## Calculated band gaps of crystals of three elements

The table lists the band gaps of 11 crystals of three elements, calculated with G0W0@PBEsol in VASP. All calculations use structures relaxed beforehand with PBEsol. The mean atomic mass column derives from the formula of each crystal, not from the calculations.

```
crystal,mean atomic mass (u),band gap (eV)
Ge2TeS (Cm),76.2,0.6
ScIn3N4 (Pm-3m),55.7,0.7
BaZrO3 (I4/mcm),55.3,4.8
B2SbAs (P-4m2),54.6,1.3
SiSnC2 (R3m),42.7,1.6
MgSnO3 (R-3),38.2,4.6
Ga3AlN4 (P3m1),36.5,3.6
MgZnO2 (Pmc2_1),30.4,3.8
ScAl3O6 (R3),22.2,7.9
MgSiN2 (R3m),20.1,3.1
Li2CN2 (I4/mmm),10.8,5.9
```

Of all entries, ScAl3O6 reaches the largest band gap (7.9 eV), while Ge2TeS shows the smallest (0.6 eV). A larger band gap tends to go with a lower mean atomic mass in this table. The tendency does not hold between BaZrO3 and MgSiN2: the band gap is 4.8 eV for BaZrO3 and 3.1 eV for MgSiN2, but the mean atomic mass is 55.3 u for BaZrO3 and 20.1 u for MgSiN2, so BaZrO3 has the higher mean atomic mass. Among the 4 crystals that contain oxygen, the mean band gap is 5.3 eV, against 2.4 eV for all other entries.